### Table of lattice parameter a and band gap, crystals with the spinel structure that contain selenium

For 9 crystals with the spinel structure that contain selenium, lattice parameter a and band gap were computed. The method was PBE, and the program was GPAW. The table shows the results. The mean atomic mass comes from the formula, not from the calculations.

| crystal | mean atomic mass (u) | a (Å) | band gap (eV) |
|---|---|---|---|
| Lu2MgSe4 | 99 | 11.5272 | 1.42 |
| MgIn2Se4 | 81 | 11.4352 | 0.75 |
| Ga2CdSe4 | 81 | 11.0956 | 0.00 |
| CaY2Se4 | 76 | 12.0124 | 2.17 |
| Y2MgSe4 | 74 | 11.6725 | 1.33 |
| Mn2ZnSe4 | 70 | 10.6785 | 0.00 |
| MgCr2Se4 | 63 | 10.7510 | 0.82 |
| ZnAl2Se4 | 62 | 10.6907 | 1.37 |
| LiMn2Se4 | 62 | 10.5737 | 0.00 |

Sorted by band gap, the crystals show a mostly rising lattice parameter a. A crystal with a larger band gap usually has a larger lattice parameter a. ZnAl2Se4 and MgIn2Se4 break the trend. The band gap is larger for ZnAl2Se4 (1.37 eV) than for MgIn2Se4 (0.75 eV). The lattice parameter a is smaller for ZnAl2Se4 (10.6907 Å) than for MgIn2Se4 (11.4352 Å). Band gaps calculated with PBE are usually smaller than measured ones.